Results for crystals that contain magnesium: band gap and effective electron mass

Using VASP 6.6.1 with r2SCAN+rVV10, I calculated the band gap and effective electron mass of 11 crystals that contain magnesium, and these are the values. The calculations start from structures previously relaxed with PBE.

| crystal | structure | band gap (eV) | electron mass (mₑ) |
|---|---|---|---|
| Mg2SiGeO6 | R3 | 5.09 | 0.41 |
| Mg2Hf3O8 | P6_3mc | 4.96 | 1.52 |
| Mg2Zr3O8 | P6_3mc | 4.54 | 1.94 |
| Mg2GeSnO6 | R3 | 3.61 | 0.32 |
| Mg2Ge3O8 | P6_3mc | 3.10 | 0.32 |
| LiMg6InO8 | P4/mmm | 2.83 | 0.41 |
| Mg2Sn3O8 | P6_3mc | 2.47 | 0.29 |
| Mg3TeSeS | P3m1 | 1.93 | 0.23 |
| Mg3CdTe3S | Pmm2 | 1.87 | 0.21 |
| MgCd2Te2Se | P3m1 | 0.92 | 0.12 |
| Mg6BiSbAs2 | Fmm2 | 0.47 | 0.12 |

- Broadly, the effective electron mass rises with the band gap across the table, though not in every case.
- An exception to this tendency: Mg2SiGeO6 has a band gap of 5.09 eV, above the 4.54 eV of Mg2Zr3O8, but its effective electron mass (0.41 mₑ) is smaller than that of Mg2Zr3O8 (1.94 mₑ).
- The band gap ranges from 0.47 eV for Mg6BiSbAs2 to 5.09 eV for Mg2SiGeO6.
- Split by whether they contain oxygen, the crystals give mean band gaps of 3.80 eV (the 7 that do) and 1.30 eV (the rest).